## Computed band gap, ionisation energy and electron affinity of films that contain lithium

This table records the calculated band gap, ionisation energy and electron affinity for 7 films that contain lithium. All calculations were done with r2SCAN in GPAW 26.7.0. The calculations started from crystal structures that had been relaxed with PBE.

| crystal | crystal structure | film | band gap (eV) | ionisation energy (eV) | electron affinity (eV) |
|---|---|---|---|---|---|
| Li2O(111) | antifluorite | 16.0 Å | 3.44 | 4.14 | 0.71 |
| LiCuCl2(11-20) | P3m1 | 7.8 Å | 2.76 | 5.44 | 2.68 |
| Li2ZnCdP2(11-20) | R3m | 8.4 Å | 1.45 | 4.39 | 2.94 |
| Li3P(11-20) | P6_3/mmc | 10.6 Å | 1.30 | 4.31 | 3.01 |
| Li4CdP2(11-20) | R-3m | 10.9 Å | 1.06 | 4.41 | 3.35 |
| Li2Zn2AsP(11-20) | R3m | 6.2 Å | 1.02 | 4.40 | 3.38 |
| LiBC(11-20) | P6_3/mmc | 4.1 Å | 0.44 | 3.87 | 3.43 |

In this set, the band gap was largest for Li2O(111), with 3.44 eV, and smallest for LiBC(11-20), with 0.44 eV. The order of the crystals by electron affinity was the exact reverse of their order by band gap. We compared the 4 crystals that contain phosphorus with the rest: their mean band gap was 1.21 eV, compared with 2.21 eV for the others.